Point defects in crystals that contain titanium and their calculated distance to the site's neighbours, change in volume per atom and maximum gap near the Fermi level

The table below lists the distance to the site's neighbours, change in volume per atom and maximum gap near the Fermi level of 9 point defects in crystals that contain titanium, all calculated with r2SCAN in the unnamed code.

<table>
<tr><th>crystal</th><th>crystal structure</th><th>defect</th><th>mean distance to neighbours (Å)</th><th>change in volume (%)</th><th>max. gap near the Fermi level (eV)</th></tr>
<tr><td>BaTiO3</td><td>P4mm</td><td>25% Sr</td><td>2.81</td><td>−2.075</td><td>2.24</td></tr>
<tr><td>Zr2HfTiO8</td><td>I-42m</td><td>P-doped, cell of 24 atoms</td><td>2.37</td><td>9.099</td><td>1.00</td></tr>
<tr><td>ZrTi2Pb3O9</td><td>Pmm2</td><td>F-doped, cell of 30 atoms</td><td>2.29</td><td>−2.325</td><td>2.14</td></tr>
<tr><td>ZrTi3O8</td><td>C222</td><td>S-doped, cell of 36 atoms</td><td>2.38</td><td>2.681</td><td>2.33</td></tr>
<tr><td>MgTiNi2Sb2</td><td>I-42d</td><td>6.25% Te</td><td>2.84</td><td>0.125</td><td>0.42</td></tr>
<tr><td>PbTiO3</td><td>P4mm</td><td>Mn-doped, cell of 40 atoms</td><td>1.88</td><td>−2.924</td><td>1.56</td></tr>
<tr><td>TiO2</td><td>I4_1/amd</td><td>5.56% Pd</td><td>1.98</td><td>0.286</td><td>1.99</td></tr>
<tr><td>TiNiO3</td><td>R-3</td><td>25% Cu</td><td>2.08</td><td>0.277</td><td>1.50</td></tr>
<tr><td>SrTiO3</td><td>cubic perovskite</td><td>H-doped, cell of 40 atoms</td><td>2.02</td><td>0.179</td><td>2.42</td></tr>
</table>

If the crystals are sorted by change in volume per atom, their distance to the site's neighbours shows no clear pattern. The distance to the site's neighbours ranges from 1.88 Å for Mn-doped PbTiO3 to 2.84 Å for MgTiNi2Sb2 with 6.25% Te.